Listed: 15 crystals that contain aluminium, with their mean nearest-neighbour distance and effective electron mass from rev-vdW-DF2 calculations in VASP. No calculation is needed for the mean atomic mass, which follows from the formula.

```
crystal	structure	mean nearest-neighbour distance (Å)	mean atomic mass (u)	electron mass (mₑ)
Al4B4AsN7	Pmm2	1.616	20.3	1.4
AlB3N4	Pmm2	1.502	14.4	1.1
Al2B4PN5	Cm	1.571	16.5	0.8
AlTlBr4	C2/m	2.638	91.8	0.8
AlB2N3	C2/m	1.499	15.1	0.6
AlB4PN4	Cm	1.507	15.7	0.5
AlB3As2N2	Pmm2	1.633	29.7	0.5
Al4TeSe2S	P3m1	2.487	53.2	0.5
Al2SeS	R3m	2.395	41.2	0.5
Al3B3PN5	Amm2	1.609	17.9	0.4
AlGa3B2N6	Cm	1.659	28.5	0.4
AlGa3B2N6	Amm2	1.638	28.5	0.3
AlInTeSe	P3m1	2.663	87.1	0.1
AlSnTe3	P-31m	2.801	105.7	0.1
AlIn7Se8	Cm	2.626	91.4	0.1
```

Crystals with a larger mean nearest-neighbour distance mostly have a higher mean atomic mass as well. Counterexample: AlGa3B2N6 (Cm) and AlB3As2N2. Mean nearest-neighbour distance: 1.659 Å and 1.633 Å. Mean atomic mass: 28.5 u and 29.7 u. So AlGa3B2N6 (Cm) has the larger mean nearest-neighbour distance and yet the lower mean atomic mass.